**Table of minimum optical phonon frequency, volume per atom, maximum zone-centre phonon frequency without LO shift and minimum direct gap for crystals of three elements**

This table collects calculated minimum optical phonon frequency, volume per atom, maximum zone-centre phonon frequency without LO shift and minimum direct gap for 13 crystals of three elements, obtained with PBEsol in the unnamed code.

\begin{tabular}{lrrrrr}
\hline
crystal & structure & min. optical phonon at Γ (cm⁻¹) & volume per atom (Å³) & max. phonon at Γ, no LO shift (cm⁻¹) & minimum direct gap (eV) \\
\hline
Si3GeO8 & Immm & 198.68 & 8.237 & 904 & 3.8 \\
Sc2InN3 & C2/c & 132.67 & 11.629 & 602 & 1.5 \\
YAlO3 & Pnma & 128.14 & 10.129 & 716 & 5.7 \\
SiGe5N8 & Pm & 108.03 & 12.047 & 936 & 2.5 \\
CaCO3 & R-3c & 99.55 & 12.152 & 1429 & 5.2 \\
InAlN2 & Pmc2\_1 & 94.24 & 12.746 & 705 & 1.3 \\
NbTlO4 & P2/c & 81.79 & 12.774 & 756 & 2.4 \\
Zn2SeS & Pmn2\_1 & 54.80 & 20.735 & 320 & 1.5 \\
Al6GaP7 & R3m & 50.72 & 20.418 & 479 & 2.1 \\
In2SiF6 & Fm-3m & 38.77 & 16.443 & 694 & 3.7 \\
LaLuS3 & Pnma & 37.01 & 23.440 & 347 & 2.1 \\
Zn4TeSe3 & P3m1 & 36.35 & 23.718 & 234 & 0.5 \\
In3BN4 & Pm & -477.81 & 12.776 & 1004 & 0.2 \\
\hline
\end{tabular}

The volume per atom ranges from 8.237 Å³ for Si3GeO8 to 23.718 Å³ for Zn4TeSe3. A higher minimum optical phonon frequency mostly goes with a smaller volume per atom in this table.

An exception appears when Zn2SeS is compared with In3BN4. With a minimum optical phonon frequency of 54.80 cm⁻¹ against −477.81 cm⁻¹, Zn2SeS has the higher minimum optical phonon frequency, while its volume per atom (20.735 Å³) is larger than that of In3BN4 (12.776 Å³). The 4 crystals that contain oxygen have a mean volume per atom of 10.823 Å³. The others have a mean volume per atom of 17.106 Å³. Any negative entry in the phonon table represents an imaginary frequency. This signals that the structure is not stable in the form considered.